For each of 18 crystals that contain silver, the table gives Fermi velocity and mean nearest-neighbour distance. These are r2SCAN+rVV10 results obtained with the unnamed code.

<table>
<tr><th>crystal</th><th>structure</th><th>mean Fermi velocity (×10⁵ m/s)</th><th>mean nearest-neighbour distance (Å)</th></tr>
<tr><td>Ag2HN</td><td>R3m</td><td>2.22</td><td>1.653</td></tr>
<tr><td>Ag2O</td><td>CdI2 type</td><td>3.82</td><td>2.301</td></tr>
<tr><td>Al2CoAg</td><td>P4/mmm</td><td>8.81</td><td>2.540</td></tr>
<tr><td>Al2CuAg</td><td>P-6m2</td><td>9.13</td><td>2.614</td></tr>
<tr><td>CoCuAgSn</td><td>Pmmm</td><td>3.89</td><td>2.635</td></tr>
<tr><td>NiCuAgSn</td><td>Pmmm</td><td>7.31</td><td>2.652</td></tr>
<tr><td>AgMo</td><td>R-3m</td><td>6.31</td><td>2.744</td></tr>
<tr><td>CuAgPdSn</td><td>Pmmm</td><td>9.53</td><td>2.761</td></tr>
<tr><td>AgPd2Sn</td><td>Heusler</td><td>10.11</td><td>2.776</td></tr>
<tr><td>CuAg3</td><td>I4/mmm</td><td>13.09</td><td>2.803</td></tr>
<tr><td>ZrAg</td><td>Cmcm</td><td>3.52</td><td>2.869</td></tr>
<tr><td>CdAg</td><td>CsCl type</td><td>16.20</td><td>2.876</td></tr>
<tr><td>ZrAg</td><td>P4/nmm</td><td>5.11</td><td>2.893</td></tr>
<tr><td>InAgAu2</td><td>I-4m2</td><td>11.59</td><td>2.894</td></tr>
<tr><td>InAg3</td><td>I4/mmm</td><td>13.50</td><td>2.933</td></tr>
<tr><td>TmInAg2</td><td>Heusler</td><td>1.48</td><td>2.989</td></tr>
<tr><td>GdAg</td><td>CsCl type</td><td>4.36</td><td>3.141</td></tr>
<tr><td>LaAg</td><td>CsCl type</td><td>5.30</td><td>3.282</td></tr>
</table>

LaAg has the largest mean nearest-neighbour distance in the table (3.282 Å), Ag2HN the smallest (1.653 Å). No clear connection between mean nearest-neighbour distance and Fermi velocity is apparent here.